For 14 crystals of space group Imm2, we calculated the longitudinal speed of sound, mean nearest-neighbour distance and effective hole mass with PBEsol, using the unnamed plane-wave code. The results are collected in the following table.

```
crystal       longitudinal speed of sound (km/s)  mean nearest-neighbour distance (Å)  hole mass (mₑ)
TiSiGeSnO8                                 8.457                               1.8557            1.55
TiZn2Ni2SiO8                               7.264                               1.8278            1.65
Al5As4P                                    6.112                               2.4226            0.30
AlGa2AsP2                                  5.991                               2.3716            0.24
MgZn4S3O2                                  5.677                               2.0824            0.45
Al2In3P5                                   5.598                               2.4193            0.23
MgZn4S5                                    5.518                               2.3311            0.41
Al5SbAs4                                   5.510                               2.4759            0.34
Ga5As4P                                    5.093                               2.4129            0.11
Mg2ZnCd2S5                                 4.939                               2.4282            0.51
Al2In3As5                                  4.567                               2.5094            0.08
Ca3MgSe4                                   4.189                               2.7702            0.38
BaSrCa2Sb2O                                3.956                               2.7719            0.21
Zn4CdTe4Se                                 3.742                               2.5719            0.19
```

Looking at the longitudinal speed of sound column, the values range from 3.742 km/s for Zn4CdTe4Se up to 8.457 km/s for TiSiGeSnO8. The longitudinal speed of sound and the mean nearest-neighbour distance tend to move in opposite directions: where the longitudinal speed of sound is higher, the mean nearest-neighbour distance is usually smaller. Al5As4P and MgZn4S5 go against this tendency. With a longitudinal speed of sound of 6.112 km/s, Al5As4P is above MgZn4S5 (5.518 km/s), while the mean nearest-neighbour distance of Al5As4P, 2.4226 Å, is larger than that of MgZn4S5, 2.3311 Å. If you take only the 4 crystals that contain oxygen, the mean longitudinal speed of sound is 6.338 km/s, compared with 5.126 km/s for the rest.